Poisson's ratio, volume per atom and elastic constant C12 for a set of crystals that contain terbium

Below are 6 crystals that contain terbium with their Poisson's ratio, volume per atom and elastic constant C12. Each value was calculated in MACE 0.3.16 with MACE-MPA-0.

```json
[
  {"crystal": "LiTbPb", "structure": "half-Heusler", "Poisson's ratio": 0.22, "volume per atom (Å³)": 24.62, "C12 (GPa)": 28},
  {"crystal": "LiTbBi", "structure": "half-Heusler", "Poisson's ratio": 0.24, "volume per atom (Å³)": 24.50, "C12 (GPa)": 10},
  {"crystal": "LiTbSn", "structure": "half-Heusler", "Poisson's ratio": 0.22, "volume per atom (Å³)": 24.12, "C12 (GPa)": 26},
  {"crystal": "LiTbSi", "structure": "half-Heusler", "Poisson's ratio": 0.25, "volume per atom (Å³)": 20.45, "C12 (GPa)": 45},
  {"crystal": "TbZn2Ga", "structure": "Heusler", "Poisson's ratio": 0.46, "volume per atom (Å³)": 18.32, "C12 (GPa)": 49},
  {"crystal": "TbH2", "structure": "fluorite", "Poisson's ratio": 0.25, "volume per atom (Å³)": 11.91, "C12 (GPa)": 71}
]
```

As a rule of thumb, a larger volume per atom comes with a lower Poisson's ratio in this table. Some crystals do not follow it. One exception is LiTbBi. It has a larger volume per atom than LiTbSn (24.50 Å³ against 24.12 Å³), but its Poisson's ratio is higher (0.24 against 0.22).